**Films that contain europium compared by net spin moment per atom and work function**

Listed are 8 films that contain europium together with their net spin moment per atom and work function. The values were calculated in the unnamed plane-wave code with PBEsol.

| crystal | crystal structure | film | net moment per atom (μB) | work function (eV) |
|---|---|---|---|---|
| EuB6(110) | Pm-3m | 11.7 Å | 1.0 | 5.0 |
| EuCd2As2(0001) | P-3m1 | 14.2 Å | 1.4 | 3.4 |
| EuIn2Bi2(10-10) | P-3m1 | 13.9 Å | 1.4 | 4.0 |
| EuFe2As2(101) | I4/mmm | 3.7 Å | 2.1 | 4.5 |
| Eu3Y2O5(110) | – | 9 Å, Y at the surface | 2.2 | 3.3 |
| Ce2Eu3O5(110) | – | 9 Å, Ce at the surface | 2.4 | 2.4 |
| EuO(110) | rock salt | 3.5 Å | 3.5 | 2.3 |
| Eu3Gd2O5(110) | – | 9 Å, Gd at the surface | 3.5 | 3.1 |

A mean net spin moment per atom of 2.9 μB is found for the 4 entries that contain oxygen, compared with 1.5 μB for the rest of the table. Taken as a whole, the data suggest that a larger net spin moment per atom is usually accompanied by a smaller work function. One departure from this pattern concerns EuFe2As2(101) and EuCd2As2(0001). The net spin moment per atom of EuFe2As2(101) is larger (2.1 μB against 1.4 μB), while its work function is larger (4.5 eV against 3.4 eV).